Crystals that contain cadmium: shear modulus, density, formation energy and longitudinal speed of sound

This table brings together 9 crystals that contain cadmium and their shear modulus, density, formation energy and longitudinal speed of sound. The numbers come from PET-MAD-S 1.6 calculations run in UPET.

| crystal | shear modulus (GPa) | density (g/cm³) | formation energy (eV/atom) | longitudinal speed of sound (km/s) |
|---|---|---|---|---|
| BeCdSeS (Pmm2) | 30.63 | 4.6 | -0.87 | 4.8 |
| CdSn2Pb3S6 (Pm) | 20.58 | 6.4 | -0.60 | 3.3 |
| Cd6Te2Se3S (C2/m) | 26.23 | 6.8 | -0.57 | 3.6 |
| Cd12TeSeS10 (P1) | 15.42 | 4.9 | -0.79 | 4.0 |
| ZnCdSn2Sb4 (I-4) | 20.67 | 5.7 | -0.10 | 3.5 |
| BeCd2SeS2 (Imm2) | 25.54 | 4.7 | -0.89 | 4.6 |
| MgCd3 (Cu3Au type) | 12.59 | 7.1 | -0.06 | 3.1 |
| Na2CdAu4S4 (Ibam) | 6.78 | 7.2 | -0.62 | 2.4 |
| Mg2CdBi2 (P-3m1) | 6.87 | 6.7 | -0.16 | 2.8 |

No crystal here goes above the shear modulus of BeCdSeS, which is 30.63 GPa, or below that of Na2CdAu4S4, which is 6.78 GPa. A higher longitudinal speed of sound mostly goes with a higher shear modulus here, although the trend is not strict. Not every crystal fits, though. Cd12TeSeS10 has a higher longitudinal speed of sound than ZnCdSn2Sb4 (4.0 km/s against 3.5 km/s), yet a lower shear modulus (15.42 GPa against 20.67 GPa). Taking the 4 crystals that contain selenium on their own, their shear modulus averages 24.45 GPa. For the remaining crystals the mean is 13.50 GPa.